# Table of net spin moment per atom and in-plane Young's modulus for single layers

We calculate the net spin moment per atom and in-plane Young's modulus of 8 single layers. We use PBE and run the calculations in SIESTA. The table below shows the results.

```
crystal  net moment per atom (μB)  in-plane Young's modulus (N/m)
VCl3                          0.5                            24.9
VCrCl6                        0.6                            29.2
NiBrCl                        0.7                            45.0
CrCl3                         0.8                            34.9
CoBrCl                        1.0                            28.8
FeBrCl                        1.3                            37.1
MnCl2                         1.7                            31.9
MnI2                          1.7                            28.6
```

- The in-plane Young's modulus of NiBrCl is 45.0 N/m. This is the highest value here. The lowest value belongs to VCl3, at 24.9 N/m.
- Compare the in-plane Young's modulus with the net spin moment per atom. No clear trend links them in this set.
- The 3 crystals that contain bromine have a mean in-plane Young's modulus of 37.0 N/m. The others have a mean of 29.9 N/m.